The following table holds the elastic constant C13, elastic constant C33 and density of 13 crystals of space group P6_3/mmc. Each value was obtained from a WC calculation in SIESTA.

| crystal | C13 (GPa) | C33 (GPa) | density (g/cm³) |
|---|---|---|---|
| C | 7.04 | 1299.8 | 3.46 |
| Pd | 156.30 | 305.3 | 12.06 |
| ZrAs | 101.79 | 216.9 | 6.87 |
| LaCuO2 | 84.47 | 215.2 | 5.47 |
| Ag | 78.70 | 193.2 | 10.62 |
| Li3P | 3.26 | 101.6 | 1.45 |
| Li3As | 3.89 | 92.0 | 2.46 |
| LuMg2 | 25.18 | 88.0 | 5.04 |
| Li3Sb | 1.29 | 75.0 | 3.00 |
| BaTiTe3 | 25.67 | 74.7 | 6.09 |
| Ba3AgN | 6.62 | 57.3 | 5.58 |
| RbTlTe2 | 18.30 | 46.0 | 6.16 |
| BaAgBi | 21.56 | 45.9 | 7.82 |

At 12.06 g/cm³, the density of Pd is the highest in the table. At the other end stands Li3P, with 1.45 g/cm³. The density broadly follows the elastic constant C13. The tendency does not hold for LaCuO2 and BaAgBi. Although the elastic constant C13 is higher for LaCuO2, at 84.47 GPa compared with 21.56 GPa, its density of 5.47 g/cm³ is lower than the 7.82 g/cm³ of BaAgBi.